Computed data for films that contain cobalt: surface energy and mean nearest-neighbour distance

For 12 films that contain cobalt, the table gives the surface energy and mean nearest-neighbour distance as calculated with PET-OMat-S in UPET 0.3.1.

```
crystal       crystal structure    film  surface energy (J/m²)  mean nearest-neighbour distance (Å)
FeCoB2(010)              Pmc2_1  11.7 Å                    2.9                                 1.94
NaCoF4(010)                Cmmm   3.6 Å                    0.2                                 1.98
CoAsP(100)                 P2_1   5.2 Å                    0.8                                 2.21
CoNiSe4(110)               P2/m   8.7 Å                    0.3                                 2.37
HfCoSi(110)        half-Heusler   8.1 Å                    1.6                                 2.38
Al2Co(11-20)              P-3m1   6.9 Å                    1.5                                 2.40
Co6Ru(001)                 C2/m   5.5 Å                    2.7                                 2.41
CoCu(100)                  C2/m  12.1 Å                    1.8                                 2.42
VCo2Sn(110)             Heusler   8.4 Å                    1.4                                 2.43
CoAg(11-20)             WC type   6.8 Å                    1.0                                 2.48
NbCoSn(110)        half-Heusler  10.4 Å                    1.9                                 2.51
ZrCoBi(110)        half-Heusler  11.0 Å                    1.4                                 2.59
```

The mean nearest-neighbour distance and the surface energy show no clear relation in this table.